Below are 19 crystals of three elements. Their longitudinal speed of sound, mean nearest-neighbour distance, Poisson's ratio and Young's modulus come from calculations with SevenNet-l3i5 in SevenNet.

```
crystal    structure  longitudinal speed of sound (km/s)  mean nearest-neighbour distance (Å)  Poisson's ratio  Young's modulus (GPa)
ScAl3O6           Cm                                 8.9                               1.8232             0.29                    209
LaAlAu      P6_3/mmc                                 3.3                               2.8825             0.36                     53
Hf4TiC5         R-3m                                 6.5                               2.2860             0.21                    422
NiRuSi2         P2_1                                 6.4                               2.3867             0.37                    170
ZrTi2C          Cmmm                                 5.0                               2.1469             0.36                     77
Ti2AlCu         Pmmm                                 5.8                               2.7046             0.36                    103
HfVO4         I4_1md                                 6.4                               1.9561             0.31                    210
Cs2WCl6        Fm-3m                                 1.9                               2.7008             0.34                      9
TaWMo2         F-43m                                 5.0                               2.7771             0.42                    134
Sn4Se5S3          Cm                                 3.2                               2.6678             0.28                     39
Cd4Te3S         Pmm2                                 3.2                               2.7289             0.34                     35
InCuSn          P3m1                                 2.9                               2.7613             0.45                     15
Lu3AlO6          R-3                                 5.6                               2.0231             0.30                    196
MgCuO2            Cm                                 5.6                               1.9669             0.41                     58
YTaO4         Cmc2_1                                 5.3                               2.0153             0.25                    159
Ga3In2N5          C2                                 6.2                               2.0167             0.30                    181
CaIrS3          Cmcm                                 4.7                               2.4814             0.35                     78
Al7Co5Pt2       P2/m                                 5.7                               2.4633             0.37                    150
Al3SbAs2          Cm                                 5.0                               2.5356             0.31                     69
```

The longitudinal speed of sound and the Young's modulus tend to rise together. A crystal with a higher longitudinal speed of sound usually has a higher Young's modulus too. MgCuO2 and TaWMo2 go against this trend. The longitudinal speed of sound of MgCuO2 is higher (5.6 km/s against 5.0 km/s). But its Young's modulus is lower (58 GPa against 134 GPa). One more exception is Ti2AlCu compared with YTaO4. Its longitudinal speed of sound is higher, 5.8 km/s against 5.3 km/s. Its Young's modulus is lower, 103 GPa against 159 GPa. The longitudinal speed of sound of Hf4TiC5 (6.5 km/s) is close to that of HfVO4 (6.4 km/s). The Young's modulus is not close, though. It is 422 GPa for Hf4TiC5 and 210 GPa for HfVO4. 3 crystals in the table contain titanium. Their mean Young's modulus is 201 GPa. The other crystals have a mean Young's modulus of 110 GPa. Hf4TiC5 has the highest Young's modulus in the table, at 422 GPa. Cs2WCl6 has the lowest Young's modulus, at 9 GPa.